The following table holds results for 8 crystals of space group P4/mbm, namely their formation energy, volume per atom and density. These were computed with PET-MAD-S 1.6 in UPET 0.3.1. Unlike the other columns, the mean atomic mass needs no calculation, since it is fixed by the formula alone.

```json
[
  {"crystal": "LaB4", "formation energy (eV/atom)": -0.62, "mean atomic mass (u)": 36.4, "volume per atom (Å³)": 11.241, "density (g/cm³)": 5.4},
  {"crystal": "RbAlF4", "formation energy (eV/atom)": -3.67, "mean atomic mass (u)": 31.4, "volume per atom (Å³)": 13.719, "density (g/cm³)": 3.8},
  {"crystal": "Al2Mo3", "formation energy (eV/atom)": 0.01, "mean atomic mass (u)": 68.4, "volume per atom (Å³)": 15.192, "density (g/cm³)": 7.5},
  {"crystal": "Ti3Si2", "formation energy (eV/atom)": -0.82, "mean atomic mass (u)": 40.0, "volume per atom (Å³)": 15.228, "density (g/cm³)": 4.4},
  {"crystal": "Ga5Mo2", "formation energy (eV/atom)": -0.12, "mean atomic mass (u)": 77.2, "volume per atom (Å³)": 15.612, "density (g/cm³)": 8.2},
  {"crystal": "Ta3Ga2", "formation energy (eV/atom)": -0.35, "mean atomic mass (u)": 136.5, "volume per atom (Å³)": 16.510, "density (g/cm³)": 13.7},
  {"crystal": "Y2MgGe2", "formation energy (eV/atom)": -0.89, "mean atomic mass (u)": 69.5, "volume per atom (Å³)": 22.429, "density (g/cm³)": 5.1},
  {"crystal": "RbSrCl3", "formation energy (eV/atom)": -2.61, "mean atomic mass (u)": 55.9, "volume per atom (Å³)": 34.137, "density (g/cm³)": 2.7}
]
```

In this table, a higher density mostly goes along with a higher formation energy. One exception is Ta3Ga2 compared with Al2Mo3: its density is higher, 13.7 g/cm³ against 7.5 g/cm³, but its formation energy of -0.35 eV/atom is lower than the 0.01 eV/atom of Al2Mo3.